**Table of density of states near the Fermi level and work function: films with (001) faces**

This memo covers 10 films with (001) faces. Their density of states near the Fermi level and work function were calculated with VASP using r2SCAN, and the results are tabulated below. Before these calculations, all structures had been relaxed using LDA.

| crystal | crystal structure | film | DOS within 0.2 eV of the Fermi level (states/eV per atom) | work function (eV) |
|---|---|---|---|---|
| MoO2(001) | P4_2/mnm | 6.7 Å | 0.193 | 3.84 |
| Ag(001) | fcc | 12.0 Å | 0.240 | 4.21 |
| TiSi2(001) | Cmcm | 8.8 Å | 0.303 | 4.59 |
| MnSe(001) | rock salt | 12.8 Å | 0.390 | 3.91 |
| SeS(001) | P4/mmm | 16.5 Å | 0.413 | 5.60 |
| TaNb2CN2(001) | Immm | 14.0 Å | 0.433 | 3.25 |
| Ti3O5(001) | Cmcm | 9.7 Å | 0.441 | 2.98 |
| BaSrIrO4(001) | – | 13 Å, Sr at the surface | 0.519 | 2.91 |
| TiN(001) | rock salt | 4.2 Å | 0.525 | 2.59 |
| LaSi(001) | Pnma | 11.9 Å | 0.795 | 3.22 |

LaSi(001) shows the highest density of states near the Fermi level in the table, at 0.795 states/eV per atom, whilst MoO2(001) shows the lowest, at 0.193 states/eV per atom. There is a general tendency for the density of states near the Fermi level to be lower where the work function is larger. SeS(001) and MoO2(001) are an exception: the work function of SeS(001) is larger (5.60 eV against 3.84 eV), but its density of states near the Fermi level of 0.413 states/eV per atom is higher than that of MoO2(001) (0.193 states/eV per atom). A similar work function does not guarantee a similar density of states near the Fermi level. TaNb2CN2(001) (3.25 eV) and LaSi(001) (3.22 eV) have densities of states near the Fermi level of 0.433 states/eV per atom and 0.795 states/eV per atom respectively.